# Crystals of space group P-6m2 that contain sulfur: calculated lattice parameter a, elastic constant C44 and Poisson's ratio

The table lists 13 crystals of space group P-6m2 that contain sulfur with their lattice parameter a, elastic constant C44 and Poisson's ratio, calculated with rVV10 in the unnamed plane-wave code.

| crystal | a (Å) | C44 (GPa) | Poisson's ratio |
|---|---|---|---|
| W3MoS8 | 3.2140 | 14.21 | 0.235 |
| WMoS4 | 3.2143 | 14.05 | 0.238 |
| WMo3S8 | 3.2149 | 13.90 | 0.240 |
| NbWMo2S8 | 3.2540 | 11.45 | 0.261 |
| NbReMo2S8 | 3.2758 | 12.34 | 0.289 |
| WMoSe2S2 | 3.2792 | 14.09 | 0.237 |
| TaWS4 | 3.2886 | 10.09 | 0.269 |
| TaMoS4 | 3.2915 | 9.38 | 0.276 |
| NbMoS4 | 3.2950 | 9.03 | 0.282 |
| TaNbS4 | 3.3681 | 13.56 | 0.256 |
| HfMoS4 | 3.3919 | 7.25 | 0.301 |
| GaInSeS | 3.8766 | 8.27 | 0.280 |
| GaTlSeS | 3.9265 | 7.22 | 0.298 |

The lattice parameter a ranges from 3.2140 Å for W3MoS8 to 3.9265 Å for GaTlSeS. A higher elastic constant C44 tends to go with a smaller lattice parameter a in this table.

TaNbS4 and TaWS4 go against this tendency: TaNbS4 has the higher elastic constant C44 (13.56 GPa against 10.09 GPa), yet its lattice parameter a, 3.3681 Å, is larger than that of TaWS4, 3.2886 Å. Of the crystals listed, 3 contain selenium. Their mean lattice parameter a is 3.6941 Å, compared with 3.2808 Å for the others.